Listed are 12 films with (110) faces with their density of states near the Fermi level and mean nearest-neighbour distance, as calculated in SIESTA with PBE.

| crystal | crystal structure | film | DOS within 0.2 eV of the Fermi level (states/eV per atom) | mean nearest-neighbour distance (Å) |
|---|---|---|---|---|
| Al4Ni3(110) | C2/m | 10.9 Å | 0.527 | 2.3961 |
| Ta2W3(110) | – | 11 Å, Ta at the surface | 0.598 | 2.7557 |
| In2Ni3Bi2(110) | C2/m | 8.0 Å | 0.668 | 2.6437 |
| Nb2W3(110) | – | 11 Å, Nb at the surface | 0.676 | 2.7552 |
| CdNi2O3(110) | – | 9 Å, Cd at the surface | 0.693 | 1.9900 |
| AlCo(110) | CsCl type | 6.0 Å | 0.904 | 2.4485 |
| AlFe(110) | CsCl type | 8.0 Å | 0.947 | 2.5142 |
| Fe3Ni5Ru2(110) | – | 9 Å, Ru at the surface | 1.006 | 2.4935 |
| IrRu(110) | – | 8 Å, Ir at the surface | 1.298 | 2.6125 |
| IrRu2Ge(110) | – | 8 Å, Ge at the surface | 1.339 | 2.6637 |
| Ir(110) | fcc | 4.1 Å | 1.625 | 2.5694 |
| NiRu(110) | P4/mmm | 9.2 Å | 1.633 | 2.5278 |

In mean nearest-neighbour distance, the table spanned 1.9900 Å (CdNi2O3(110)) to 2.7557 Å (Ta2W3(110)). Sorting by mean nearest-neighbour distance gave no clear order in density of states near the Fermi level. A similar mean nearest-neighbour distance (2.5142 Å for AlFe(110), 2.5278 Å for NiRu(110)) did not mean a similar density of states near the Fermi level, which came out as 0.947 states/eV per atom and 1.633 states/eV per atom.